# Table of calculated density and effective hole mass for crystals that contain beryllium

We calculated the density and effective hole mass of 7 crystals that contain beryllium using r2SCAN+rVV10 as implemented in VASP 6.6.1, and the results are collected in the following table. The mean atomic mass given in the table follows from the composition alone and does not depend on the calculations.

```
crystal	structure	density (g/cm³)	mean atomic mass (u)	hole mass (mₑ)
BeCl2	Ibam	2.0	26.6	2.8
BeBrCl	Pbam	2.8	41.5	1.9
Mg3BeTe4	P-43m	4.0	74.0	0.5
BeCdSeS	P3m1	4.6	58.1	0.4
MgBe3Te4	P-43m	4.6	70.2	0.3
BePbS2	P-6m2	4.7	70.1	1.2
BeTe	zinc blende	5.0	68.3	0.3
```

Across the table, the effective hole mass generally runs opposite to the density: where the density is higher, the effective hole mass is usually smaller. For BePbS2 and BeCdSeS the tendency does not hold. With 4.7 g/cm³, the density of BePbS2 is higher than the 4.6 g/cm³ of BeCdSeS, yet its effective hole mass, 1.2 mₑ, is larger than 0.4 mₑ. For the 3 crystals that contain tellurium, the mean effective hole mass amounts to 0.4 mₑ, whereas the other crystals have a mean of 1.6 mₑ.